The values below are calculated, not measured. They give the ionisation energy, electron affinity and band gap of 13 sheets that contain selenium, from HSE06@PBE runs in GPAW. Before these calculations, all structures had been relaxed with PBE+D3(BJ).

| crystal | form | ionisation energy (eV) | electron affinity (eV) | band gap (eV) |
|---|---|---|---|---|
| MoSe2 | 3 layers | 5.1 | 3.717 | 1.38 |
| Sb4Se3S3 | 3 layers | 5.3 | 4.840 | 0.48 |
| Sb4Se5S | 2 layers | 5.4 | 4.050 | 1.34 |
| Bi4TeSe5 | 2 layers | 5.7 | 4.854 | 0.89 |
| WMo2Se2S4 | single layer | 5.7 | 3.453 | 2.29 |
| Bi2Se2S | 2 layers | 5.8 | 4.923 | 0.88 |
| ZrHfSe4 | 2 layers | 5.9 | 4.777 | 1.10 |
| PtSe2 | single layer | 5.9 | 4.118 | 1.82 |
| Ga3InSe2S2 | 2 layers | 6.1 | 3.789 | 2.32 |
| SnSe2 | parallel, Se over Sn | 6.4 | 5.326 | 1.05 |
| BiSbSe2I2 | single layer | 6.4 | 4.278 | 2.13 |
| Ta2Se5 | 2 layers | 6.5 | 5.065 | 1.43 |
| Ga3SeS2 | single layer | 6.6 | 3.462 | 3.10 |

The table shows a trend. When the electron affinity is larger, the band gap is mostly smaller. Compare SnSe2 and Sb4Se3S3: electron affinity 5.326 eV and 4.840 eV, band gap 1.05 eV and 0.48 eV. Here the crystal with the larger electron affinity has the larger band gap, against the trend. Of all crystals here, SnSe2 has the largest electron affinity. Its value is 5.326 eV. The smallest electron affinity belongs to WMo2Se2S4, with 3.453 eV.